# Crystals that contain oxygen: effective electron mass and band gap

This table summarizes effective electron mass and band gap of 8 crystals that contain oxygen, as computed at the PBEsol+SOC level with VASP 6.6.1. Prior to these calculations, the geometries were relaxed using PBEsol.

<table>
<tr><th>crystal</th><th>structure</th><th>electron mass (mₑ)</th><th>band gap (eV)</th></tr>
<tr><td>GdInO3</td><td>P-3m1</td><td>0.307</td><td>1.293</td></tr>
<tr><td>LaSbO3</td><td>R3m</td><td>0.798</td><td>3.460</td></tr>
<tr><td>LaCO</td><td>C2/m</td><td>1.464</td><td>2.887</td></tr>
<tr><td>GdInO3</td><td>P3m1</td><td>0.267</td><td>1.569</td></tr>
<tr><td>YCO</td><td>C2/m</td><td>0.785</td><td>2.869</td></tr>
<tr><td>SnO2</td><td>rutile</td><td>0.179</td><td>0.905</td></tr>
<tr><td>Zr3HfO8</td><td>P-4m2</td><td>0.809</td><td>4.063</td></tr>
<tr><td>ScSbO3</td><td>R3m</td><td>0.599</td><td>3.267</td></tr>
</table>

The data show a tendency for effective electron mass to be larger where band gap is larger. An exception is LaSbO3, whose band gap of 3.460 eV exceeds that of LaCO (2.887 eV), yet whose effective electron mass (0.798 mₑ) is smaller than that of LaCO (1.464 mₑ). The largest effective electron mass in the table belongs to LaCO (1.464 mₑ), the smallest to SnO2 (0.179 mₑ).